Calculation record: band gaps of crystals that contain tin

The following table holds the band gaps of 15 crystals that contain tin. The values come from calculations in VASP 6.6.1 with HSE06. The mean atomic mass follows from the chemical formula and is not a result of the calculations.

\begin{tabular}{lrrr}
\hline
crystal & structure & band gap (eV) & mean atomic mass (u) \\
\hline
ZnIn2SnP4 & I-42m & 1.5 & 67.20 \\
Ba2Sn3O8 & C2/m & 3.9 & 58.37 \\
SnSeS & Pc & 2.7 & 76.58 \\
ZrSnO4 & P-42\_1m & 4.5 & 45.66 \\
SnTe & CsCl type & 0.0 & 123.16 \\
CdSn5S6 & C2/m & 0.6 & 74.86 \\
SnPbO3 & I4/mcm & 3.0 & 74.78 \\
Zn2GeSnP4 & I-4 & 2.0 & 55.75 \\
Na2ZnSnSe3S & Cm & 1.4 & 62.38 \\
Cu2HgSnTe4 & C2 & 0.5 & 119.60 \\
CdSn4Se5 & I4/m & 0.4 & 98.21 \\
ZnIn2SnP4 & Amm2 & 0.7 & 67.20 \\
Na2HgSnTe2S2 & Fmm2 & 0.7 & 85.58 \\
SnPbTe2 & P4/mmm & 0.3 & 145.28 \\
CdSnP2 & I-42d & 1.2 & 73.27 \\
\hline
\end{tabular}

In the table, the band gap of ZrSnO4 (4.5 eV) is the largest, and that of SnTe (0.0 eV) the smallest. The mean atomic mass and the band gap tend to move in opposite directions: where the mean atomic mass is higher, the band gap is mostly smaller.

The tendency does not hold for SnSeS compared with ZnIn2SnP4 (Amm2). Although the mean atomic mass of SnSeS is higher, at 76.58 u against 67.20 u, its band gap of 2.7 eV is larger than the 0.7 eV of ZnIn2SnP4 (Amm2). Splitting the table gives 3 crystals that contain oxygen, with a mean band gap of 3.8 eV. The other crystals average 1.0 eV.